For 9 crystals of space group Pm that contain nitrogen, I give the band gap, effective electron mass and effective hole mass below. These are calculated values, obtained with PBE as implemented in CP2K 2026.2. I took the mean atomic mass from the formula, not from the calculations.

| crystal | band gap (eV) | electron mass (mₑ) | mean atomic mass (u) | hole mass (mₑ) |
|---|---|---|---|---|
| AlGa2BN4 | 2.750 | 0.3 | 29.2 | 0.58 |
| ZnAl2SiN4 | 2.404 | 0.3 | 25.4 | 0.95 |
| Ga2InBN4 | 1.223 | 0.2 | 40.1 | 0.38 |
| Sc4Ga3BN8 | 1.904 | 0.3 | 32.0 | 1.25 |
| YAlIn2N4 | 0.632 | 0.1 | 50.2 | 1.59 |
| ZrSi4GeN8 | 2.420 | 0.7 | 27.7 | 1.21 |
| YAlGa2N4 | 1.630 | 0.2 | 38.9 | 2.90 |
| YGa2BN4 | 0.938 | 0.2 | 36.9 | 1.26 |
| Ga3AlN4 | 2.195 | 0.2 | 36.5 | 0.54 |

AlGa2BN4 has the largest band gap here (2.750 eV), while YAlIn2N4 has the smallest (0.632 eV). Crystals with a higher mean atomic mass mostly have a smaller band gap, though not in every case. AlGa2BN4 and ZnAl2SiN4 do not fit the tendency. With 29.2 u against 25.4 u, AlGa2BN4 has the higher mean atomic mass, while its band gap of 2.750 eV is larger than the 2.404 eV of ZnAl2SiN4.

PBE usually gives band gaps smaller than those measured.